# Computed values of mean nearest-neighbour distance, elastic constant C11 and elastic constant C12 in crystals of space group R-3m that contain chlorine

The table lists mean nearest-neighbour distance, elastic constant C11 and elastic constant C12 for 6 crystals of space group R-3m that contain chlorine. All values were calculated with rVV10 in the unnamed code.

```
crystal     mean nearest-neighbour distance (Å)  C11 (GPa)  C12 (GPa)
La2SeCl2F2                                 2.71     126.69      61.58
ZnCl2                                      2.50      73.70      32.76
CoCl2                                      2.45      70.48      30.66
NiCl2                                      2.42      96.00      29.30
MnCl2                                      2.55      65.06      23.30
CdCl2                                      2.68      56.26      23.05
```

Of all crystals in the table, La2SeCl2F2 has the largest mean nearest-neighbour distance, with 2.71 Å. NiCl2 has the smallest, with 2.42 Å. The elastic constant C12 does not follow the mean nearest-neighbour distance in any clear way here.